Calculations with PET-OMat-S+D3(BJ) in UPET give the mean nearest-neighbour distance and density of the 14 crystals that contain bismuth shown in the table. Mean atomic masses derive from the formulas, not from the calculations.

```
crystal      structure  mean nearest-neighbour distance (Å)  mean atomic mass (u)  density (g/cm³)
LaAl2BiO6     P4_2/mcm                               2.0211                 49.78              7.6
BiTeI           P6_3mc                               3.1119                154.49              6.9
BiI3               R-3                               3.0831                147.42              5.8
Bi3SbTe6          C2/m                               3.0500                151.43              7.5
Bi2S3             Pnma                               2.6953                102.83              7.1
BaLaBiCl8           C2                               2.8758                 69.89              4.4
Al3GaBi2Sb2         C2                               2.6900                101.52              5.5
Ge3Bi2O9        P6_3/m                               1.8191                 55.70              6.1
Ga4BiSb3            Pm                               2.6659                106.64              6.0
PbBiClO2          Cmcm                               2.4915                 96.73              8.2
Cs2BiAsO4           C2                               2.2220                 76.71              5.5
BiSeS             C2/m                               2.5669                106.67              7.2
BiSeCl            Pnma                               2.8331                107.80              6.5
TaNb2BiO10         P-4                               1.9006                 52.55              6.1
```

No consistent connection between density and mean atomic mass appears in the table. The density ranges from 4.4 g/cm³ for BaLaBiCl8 to 8.2 g/cm³ for PbBiClO2.